Using SIESTA, we computed the band gap and lattice parameter a of 6 crystals of space group P-4m2 that contain phosphorus at the RPBE level. The results are listed in the table.

```
crystal  band gap (eV)  a (Å)
AlInP2           1.573   4.08
Al2PN            0.000   3.52
Al2AsP           1.367   4.01
In2AsP           0.000   4.36
B2PN             0.611   2.92
AlSbP2           0.000   4.07
```

Across the crystals listed, the lattice parameter a gives no reliable indication of the band gap. The lattice parameter a of AlInP2 (4.08 Å) is close to that of AlSbP2 (4.07 Å), while the band gap of AlInP2 (1.573 eV) departs clearly from that of AlSbP2 (0.000 eV). Band gaps from RPBE are generally smaller than measured gaps, and the values here should be read accordingly.